We calculated the density of states at the Fermi level and formation energy for 7 crystals that contain carbon with PBEsol in ABINIT 10.8.3, and the results are listed below. The mean atomic mass only depends on which atoms are in the formula, so it is not part of the calculated results.

| crystal | structure | mean atomic mass (u) | DOS at the Fermi level (states/eV per atom) | formation energy (eV/atom) |
|---|---|---|---|---|
| TaNbCN | Cm | 75 | 0.52 | −0.845 |
| TaWC2 | P3m1 | 97 | 0.59 | 0.324 |
| WMoC2 | P3m1 | 76 | 0.28 | 0.458 |
| TaWCN | Cm | 98 | 0.09 | −0.736 |
| Sn3C5 | P-43m | 52 | 0.14 | 1.149 |
| TaMoCN | Cm | 76 | 0.14 | −0.755 |
| SiC | rock salt | 20 | 0.16 | 0.386 |

The highest density of states at the Fermi level belongs to TaWC2 (0.59 states/eV per atom), and the lowest to TaWCN (0.09 states/eV per atom). For this set of crystals, there is no clear link between the density of states at the Fermi level and the formation energy.